Using rev-vdW-DF2 in CP2K 2026.2, we computed the mean nearest-neighbour distance, density and Fermi velocity of 10 crystals that contain silver. The table summarizes what came out.

| crystal | mean nearest-neighbour distance (Å) | density (g/cm³) | mean Fermi velocity (×10⁵ m/s) |
|---|---|---|---|
| ZrAg (P4/nmm) | 2.9152 | 8.256 | 4.72 |
| Li2InAg (F-43m) | 2.8516 | 5.501 | 10.32 |
| Cu2AgSb (F-43m) | 2.8301 | 8.486 | 6.43 |
| Ti2Ag (I4/mmm) | 2.8260 | 6.601 | 3.24 |
| TaAg (P4/nmm) | 2.8016 | 13.411 | 4.09 |
| InCuAg2 (P3m1) | 2.7683 | 9.142 | 10.46 |
| AlCoAg2 (P4/mmm) | 2.7058 | 8.413 | 3.09 |
| AlCu2Ag (F-43m) | 2.6400 | 7.677 | 12.54 |
| AlCoAg (I4mm) | 2.5070 | 7.723 | 4.55 |
| AlCu2Ag (P-6m2) | 2.4825 | 6.574 | 9.34 |

Comparing the density column with the mean nearest-neighbour distance column, we find no clear pattern between the two. Of the crystals listed, ZrAg has the largest mean nearest-neighbour distance (2.9152 Å) and AlCu2Ag (P-6m2) has the smallest mean nearest-neighbour distance (2.4825 Å).